With SevenNet-0 in SevenNet 0.13.0, the transverse speed of sound and minimum optical phonon frequency were calculated for 10 crystals of space group R32, and the table collects the results.

```
crystal      transverse speed of sound (km/s)  min. optical phonon at Γ (cm⁻¹)
Ba3Cd3SiGe2                               1.7                             44.8
CdSnS3                                    1.7                             35.4
RbZn2BBr2O3                               1.8                             31.9
Co5Pd                                     2.3                             88.5
ZnSnO3                                    2.5                             80.5
CdSnO3                                    2.6                             78.3
LuYO3                                     3.0                            119.3
YInO3                                     3.1                            127.4
InFeO3                                    3.1                            122.0
AlInO3                                    3.6                            140.2
```

A mean transverse speed of sound of 3.3 km/s holds for the 3 crystals that contain indium, and one of 2.2 km/s for the others. On the whole, the minimum optical phonon frequency rises with the transverse speed of sound, though not in every case. An exception is CdSnO3: its transverse speed of sound is higher than that of Co5Pd (2.6 km/s against 2.3 km/s), yet its minimum optical phonon frequency is lower (78.3 cm⁻¹ against 88.5 cm⁻¹).